MACE calculations at the MACE-MPA-0 level supplied the formation energy and mean nearest-neighbour distance of the 15 crystals of space group R3 collected here. Unlike the other columns, the mean atomic mass comes straight from the formula rather than from the calculations.

```
crystal      formation energy (eV/atom)  mean atomic mass (u)  mean nearest-neighbour distance (Å)
VCr2AlSe6                        -0.636                    66                                 2.53
NaLiTa2Se6                       -0.708                    87                                 2.53
Al3InS6                          -0.866                    39                                 2.41
ScAl2GaS6                        -1.061                    36                                 2.41
Zn2CdO3                          -1.402                    49                                 2.03
ZnCuSn2O6                        -1.455                    46                                 2.07
Li2BiAsO6                        -1.520                    39                                 1.94
MgZn5O6                          -1.773                    37                                 2.00
GaInO3                           -1.788                    47                                 2.03
ZrHfCd2O6                        -2.591                    59                                 2.13
Mg2HfSnO6                        -2.758                    44                                 2.06
ScAl2BiO6                        -2.775                    40                                 1.97
TiAl2GaO6                        -2.777                    27                                 1.91
Li4Ta3NbO12                      -2.822                    43                                 1.95
Lu2ScAlO6                        -3.537                    52                                 2.02
```

Across the table, formation energies run from -3.537 eV/atom for Lu2ScAlO6 to -0.636 eV/atom for VCr2AlSe6. A higher formation energy generally goes with a larger mean nearest-neighbour distance here, although individual crystals may not follow it. One pair that goes against it is Li2BiAsO6 and Mg2HfSnO6. Although Li2BiAsO6 has the higher formation energy, -1.520 eV/atom compared with -2.758 eV/atom, its mean nearest-neighbour distance of 1.94 Å is smaller than the 2.06 Å of Mg2HfSnO6. The 11 crystals that contain oxygen have a mean formation energy of -2.291 eV/atom, against -0.818 eV/atom for the rest.